# Effective electron mass and band gap of crystals of space group P-6m2

The table below lists the effective electron mass and band gap of 9 crystals of space group P-6m2. All values were calculated with r2SCAN using VASP.

```
crystal     electron mass (mₑ)  band gap (eV)
NaSrCO3F                 0.664          4.156
LiAl2AgO4                0.651          2.485
Sc2CuAgO4                0.849          2.065
CsCdCO3F                 0.414          2.063
Sc2ZrS2N2                0.862          0.926
La2BeSb2Te               0.572          0.917
La2ZrS2N2                0.390          0.638
Ba2Na2CS                 0.265          0.540
RbPb2AsBr2               0.177          0.409
```

The band gap of NaSrCO3F, 4.156 eV, is the largest in the table, while that of RbPb2AsBr2, 0.409 eV, is the smallest. There is a tendency in the table for the effective electron mass to be larger where the band gap is larger. The tendency is not without exceptions. Compare LiAl2AgO4 with Sc2ZrS2N2: the band gap of LiAl2AgO4, 2.485 eV, is larger than the 0.926 eV of Sc2ZrS2N2, and yet the effective electron mass of LiAl2AgO4, 0.651 mₑ, is smaller than that of Sc2ZrS2N2, 0.862 mₑ. A similar band gap does not mean a similar effective electron mass. Sc2ZrS2N2 (0.926 eV) and La2BeSb2Te (0.917 eV) show this, with effective electron masses of 0.862 mₑ and 0.572 mₑ.